# Computed mean nearest-neighbour distance and work function across a set of films with (001) faces

All values of mean nearest-neighbour distance and work function in this table come from PBE calculations performed with VASP on 11 films with (001) faces.

| crystal | crystal structure | film | mean nearest-neighbour distance (Å) | work function (eV) |
|---|---|---|---|---|
| HfP(001) | rock salt | 15.7 Å | 2.5534 | 3.73 |
| MnTe2(001) | Pa-3 | 12.8 Å | 2.7130 | 4.66 |
| CuAu4(001) | C2/m | 5.8 Å | 2.6626 | 5.07 |
| NiSi(001) | – | 8 Å, Si at the surface | 2.2828 | 4.51 |
| TiNiSi(001) | Pnma | 14.1 Å | 2.3988 | 3.87 |
| HfPdSi(001) | Pnma | 3.8 Å | 2.4843 | 3.57 |
| LaSe(001) | – | 9 Å, La at the surface | 2.9664 | 2.36 |
| Ti2N(001) | rutile | 4.6 Å | 1.9663 | 3.47 |
| S(001) | Pm-3m | 5.1 Å | 2.5783 | 5.60 |
| NiO(001) | – | 8 Å, Ni at the surface | 2.0816 | 4.40 |
| Mo(001) | bcc | 11.1 Å | 2.6777 | 3.89 |

With 5.60 eV, S(001) shows the largest work function in the table, while the smallest work function, 2.36 eV, belongs to LaSe(001). Here the mean nearest-neighbour distance and the work function appear to be largely unrelated. Close agreement in mean nearest-neighbour distance between HfP(001) (2.5534 Å) and S(001) (2.5783 Å) is not matched by their work function, which is 3.73 eV and 5.60 eV.